The table below contains 11 crystals of space group Cmmm that contain tin, together with their net spin moment per atom and volume per atom as calculated in VASP 6.6.1 with PBE.

\begin{tabular}{lrr}
\hline
crystal & net moment per atom (μB) & volume per atom (Å³) \\
\hline
Y3Co2Ge2Sn5 & 0.000 & 21.91 \\
LuFeGeSn3 & 0.000 & 22.16 \\
Sc3Mn2Sn7 & 0.344 & 23.35 \\
La2MnSn4 & 0.553 & 26.87 \\
La3Co2Sn7 & 0.000 & 24.94 \\
Lu3MnFe2Sn6 & 0.549 & 21.14 \\
Li7VSn & 0.000 & 17.78 \\
LuCrSn4 & 0.530 & 24.48 \\
LuCoSn4 & 0.000 & 22.85 \\
Fe3CoNi2Sn6 & 0.506 & 17.75 \\
LuNiSn4 & 0.000 & 23.16 \\
\hline
\end{tabular}

Within this table, the net spin moment per atom and the volume per atom appear to be unrelated. The mean volume per atom is 20.35 Å³ for the 3 crystals that contain iron and 23.17 Å³ for the others. For La2MnSn4 and Lu3MnFe2Sn6, the net spin moment per atom is nearly equal (0.553 μB and 0.549 μB), while the volume per atom differs markedly (26.87 Å³ and 21.14 Å³). The volume per atom is largest for La2MnSn4, at 26.87 Å³, and smallest for Fe3CoNi2Sn6, at 17.75 Å³.

PBE usually gives volumes slightly larger than measured, and hence densities slightly too low.